Films with (10-10) faces that contain tellurium: calculated mean nearest-neighbour distance and work function

The table below lists the mean nearest-neighbour distance and work function of 10 films with (10-10) faces that contain tellurium, calculated with PBE in the unnamed plane-wave code.

```
crystal	crystal structure	film	mean nearest-neighbour distance (Å)	work function (eV)
Zr3Te2S(10-10)	R32	5.5 Å	2.697	3.895
Ti3TeS2(10-10)	–	8 Å, Te at the surface	2.460	3.988
SnPb2Te2Se(10-10)	P-3m1	3.9 Å	2.938	4.045
Mn3CdTe4(10-10)	P-3m1	11.0 Å	2.832	4.708
MnPtTe2(10-10)	P-3m1	11.1 Å	2.729	4.717
TlBiTe2(10-10)	R-3m	4.0 Å	3.074	4.831
PdTe2(10-10)	–	11 Å, Te at the surface	2.676	4.833
PtSn3Te8(10-10)	P-3m1	11.1 Å	2.875	4.891
Pd3Te4Se2(10-10)	–	11 Å, Se at the surface	2.630	5.207
Pd3Te4S2(10-10)	–	11 Å, S at the surface	2.561	5.246
```

- The work function and the mean nearest-neighbour distance show no clear relation in this table.
- The largest work function in the table belongs to Pd3Te4S2(10-10) (5.246 eV), the smallest to Zr3Te2S(10-10) (3.895 eV).
- Of the crystals in the table, 3 contain palladium. Their mean work function is 5.095 eV, against 4.439 eV for the others.